### Birefringence and effective electron mass of crystals that contain oxygen

Calculations with PBE in VASP 6.6.1 give the birefringence and effective electron mass of the 7 crystals that contain oxygen listed in the table below. Whether all of these crystals can be made is not something a calculation of this kind can show, and some are known only on paper.

| crystal | birefringence, extraordinary less ordinary index | electron mass (mₑ) |
|---|---|---|
| AgBiO2 (R-3m) | −0.291 | 0.444 |
| Zr3HfO8 (I-42m) | −0.148 | 0.843 |
| HfTiO4 (I-4m2) | −0.146 | 0.823 |
| LuScO3 (P3m1) | −0.072 | 1.038 |
| Sr2HfPbO6 (Fm-3m) | 0.000 | 0.310 |
| Ca2ZrHfO6 (P4/mmm) | 0.001 | 0.526 |
| BaSrHf2O6 (I-42m) | 0.019 | 0.615 |

For the crystals at hand, the effective electron mass does not follow the birefringence in any recognisable way.